## Ionisation energy, band gap and electron affinity results for sheets that contain tellurium

For 9 sheets that contain tellurium, the ionisation energy, band gap and electron affinity were calculated at the HSE06@PBE level in GPAW 26.7.0. The results are tabulated below. Before these calculations, all structures were relaxed with rev-vdW-DF2.

```
crystal                             form  ionisation energy (eV)  band gap (eV)  electron affinity (eV)
WTe2              turned 180°, Te over W                    4.65          1.338                   3.309
MoTe2               parallel, Te over Te                    4.95          1.487                   3.460
GaTe                        single layer                    5.64          2.073                   3.569
GeBi2Te4                    single layer                    5.40          1.404                   3.993
GeBiSbTe4                       2 layers                    4.77          0.778                   4.009
CdPTe3                      single layer                    5.42          1.410                   4.014
Sb4Te5Se                    single layer                    5.07          0.952                   4.114
SnSb2Te4   parallel, Te over a deeper Te                    4.72          0.538                   4.178
GeTe                        single layer                    4.89          0.486                   4.402
```

The upper end of the ionisation energy range was 5.64 eV, for GaTe. The lower end was 4.65 eV, for WTe2. In most cases, the crystals with the higher ionisation energy also showed the larger band gap. The trend did not hold for GeTe compared with WTe2. Although GeTe had the higher ionisation energy (4.89 eV versus 4.65 eV), its band gap (0.486 eV) was smaller than that of WTe2 (1.338 eV). The 3 crystals that contain antimony had a mean ionisation energy of 4.85 eV, the others one of 5.16 eV.